This entry covers 15 films that contain tin. Their minimum direct gap and electron affinity were calculated with HSE06@PBE, using GPAW 26.7.0. The geometries used here come from an earlier relaxation with PBE.

| crystal | crystal structure | film | minimum direct gap (eV) | electron affinity (eV) |
|---|---|---|---|---|
| SnO2(100) | rutile | 7.2 Å | 3.100 | 6.37 |
| SnSe2(001) | Fd-3m | 11.1 Å | 0.887 | 5.28 |
| CdMoSnO6(11-20) | P312 | 10.7 Å | 3.775 | 4.97 |
| Cs2SnI6(111) | Fm-3m | 7.0 Å | 1.460 | 4.96 |
| SnS2(110) | I-42d | 10.9 Å | 2.552 | 4.80 |
| SiSnC2(11-20) | R3m | 6.7 Å | 1.212 | 4.35 |
| SnPbTeS(11-20) | R3m | 6.6 Å | 1.073 | 3.91 |
| Zr2SiSnO8(100) | I-4m2 | 10.2 Å | 4.457 | 3.82 |
| Cs2SnCl6(100) | Fm-3m | 3.8 Å | 4.347 | 3.66 |
| SnPbTeSe(11-20) | R3m | 8.9 Å | 1.317 | 3.63 |
| SnPb2S3(110) | I4/mmm | 8.9 Å | 1.155 | 3.37 |
| Si5Sn(11-20) | P3m1 | 8.0 Å, H-capped | 1.796 | 3.27 |
| Si2Sn(100) | I-4m2 | 4.1 Å, H-capped | 2.046 | 3.18 |
| Si3Sn(11-20) | R3m | 4.1 Å, H-capped | 2.693 | 2.78 |
| Rb2SnF6(10-10) | P-3m1 | 16.1 Å | 7.594 | 1.71 |

The largest electron affinity here is 6.37 eV, for SnO2(100). The smallest is 1.71 eV, for Rb2SnF6(10-10). The minimum direct gap and the electron affinity show no clear relation in this table.